# Table of transverse speed of sound, longitudinal speed of sound, density of states near the Fermi level and Fermi velocity for crystals that contain vanadium

For 8 crystals that contain vanadium, the table gives the transverse speed of sound, longitudinal speed of sound, density of states near the Fermi level and Fermi velocity as calculated with PBEsol in VASP.

```
crystal           transverse speed of sound (km/s)  longitudinal speed of sound (km/s)  DOS within 0.2 eV of the Fermi level (states/eV per atom)  mean Fermi velocity (×10⁵ m/s)
VMoC (P3m1)                                  4.471                                 7.8                                                        0.5                             4.7
NbVC2 (P4/mmm)                               5.581                                 9.3                                                        0.5                             5.2
NbVBC (P3m1)                                 4.854                                 8.5                                                        0.5                             5.3
ZrV (CsCl type)                              2.085                                 4.6                                                        1.5                             3.5
V2AlC (R-3m)                                 3.903                                 7.5                                                        0.8                             2.5
Ti2VPt (Heusler)                             2.692                                 5.3                                                        0.9                             2.7
TiV2W (Heusler)                              2.413                                 5.4                                                        1.7                             3.8
V2C (P-3m1)                                  3.966                                 7.8                                                        0.5                             2.2
```

Where the transverse speed of sound is higher, the longitudinal speed of sound tends to be higher too. Compare Ti2VPt and TiV2W. The transverse speed of sound of Ti2VPt is higher, 2.692 km/s against 2.413 km/s, but its longitudinal speed of sound is lower: 5.3 km/s against 5.4 km/s.

On average, the longitudinal speed of sound is 8.2 km/s for the 5 crystals that contain carbon and 5.1 km/s for the others. NbVC2 has the highest longitudinal speed of sound in the table, 9.3 km/s, and ZrV has the lowest longitudinal speed of sound, 4.6 km/s.